Computed densities of states near the Fermi level across crystals of space group Pmm2

For 9 crystals of space group Pmm2, the densities of states near the Fermi level were calculated with LDA using GPAW 26.7.0, and the results are collected in the following table. All calculations start from structures relaxed earlier with PBE. No calculation is needed for the mean atomic mass, which is given by the formula.

| crystal | mean atomic mass (u) | DOS within 0.2 eV of the Fermi level (states/eV per atom) |
|---|---|---|
| Co2NiRh | 69.9 | 1.118 |
| MoTeSe6 | 87.2 | 0.649 |
| Ni3Ag3Sn2 | 92.1 | 0.614 |
| TiTaSi2 | 71.2 | 0.582 |
| ZrTi3Si2Ge2 | 54.5 | 0.506 |
| ZrAl2Pb | 88.1 | 0.469 |
| In2CuAg5 | 104.1 | 0.341 |
| CsGaTeSe | 102.3 | 0.170 |
| TaWCN | 97.7 | 0.096 |

- Among these crystals, the highest density of states near the Fermi level belongs to Co2NiRh (1.118 states/eV per atom) and the lowest density of states near the Fermi level to TaWCN (0.096 states/eV per atom).
- In most cases, a crystal with a higher density of states near the Fermi level has a lower mean atomic mass.
- Compared with ZrTi3Si2Ge2, MoTeSe6 has the higher density of states near the Fermi level (0.649 states/eV per atom against 0.506 states/eV per atom). Even so, its mean atomic mass is higher: 87.2 u against 54.5 u.
- Another counterexample is provided by In2CuAg5 and TaWCN. With 0.341 states/eV per atom, In2CuAg5 has a higher density of states near the Fermi level than TaWCN, which has 0.096 states/eV per atom, but the mean atomic mass of In2CuAg5, 104.1 u, is higher than that of TaWCN, 97.7 u.